**Computed distance to the site's neighbours and density of states near the Fermi level for point defects in crystals that contain titanium**

The table lists 13 point defects in crystals that contain titanium with their distance to the site's neighbours and density of states near the Fermi level. All values come from LDA calculations run in the unnamed plane-wave code.

| crystal | crystal structure | defect | mean distance to neighbours (Å) | DOS within 0.4 eV of the Fermi level (states/eV per atom) |
|---|---|---|---|---|
| TiTe2 | – | 8.33% Sb, sheet | 2.93 | 0.486 |
| Ti2Ag | I4/mmm | In-doped, cell of 27 atoms | 2.89 | 0.830 |
| Ti3IrSi4 | Pm | 25% Bi | 2.88 | 0.610 |
| Sr2TiRuO6 | P4/mmm | Ba-doped, cell of 40 atoms | 2.77 | 0.347 |
| Ti2Ga | P6_3/mmc | Zn-doped, cell of 36 atoms | 2.75 | 1.057 |
| TiTaW2Mo4 | R-3m | Hf-doped, cell of 32 atoms | 2.74 | 0.585 |
| Ti2Se3S | P3m1 | As-doped, cell of 24 atoms | 2.53 | 0.352 |
| TiWC2 | R-3m | Cl-doped, cell of 52 atoms | 2.43 | 0.319 |
| TiMo3C2N2 | P-3m1 | 25% P | 2.42 | 0.374 |
| TiTa3C3 | R3m | 4.76% P | 2.33 | 0.437 |
| TiTaNbC3 | P3m1 | Sn-doped, cell of 24 atoms | 2.24 | 0.307 |
| ZrHf2Ti2N5 | R3m | Ta-doped, cell of 40 atoms | 2.19 | 0.338 |
| Sr2TiNbO6 | P4/mmm | Co-doped, cell of 40 atoms | 2.00 | 0.191 |

In the table, TiTe2 with 8.33% Sb has the largest distance to the site's neighbours. That value is 2.93 Å. At the other end sits Co-doped Sr2TiNbO6, with 2.00 Å. The density of states near the Fermi level and the distance to the site's neighbours tend to move together. A higher density of states near the Fermi level usually comes with a larger distance to the site's neighbours. There can be exceptions. Zn-doped Ti2Ga and TiTe2 with 8.33% Sb break the pattern. The density of states near the Fermi level of Zn-doped Ti2Ga is higher: 1.057 states/eV per atom against 0.486 states/eV per atom. But its distance to the site's neighbours is smaller: 2.75 Å against 2.93 Å. Group the crystals. The 4 that contain carbon have a mean distance to the site's neighbours of 2.35 Å. The remaining ones have a mean of 2.63 Å.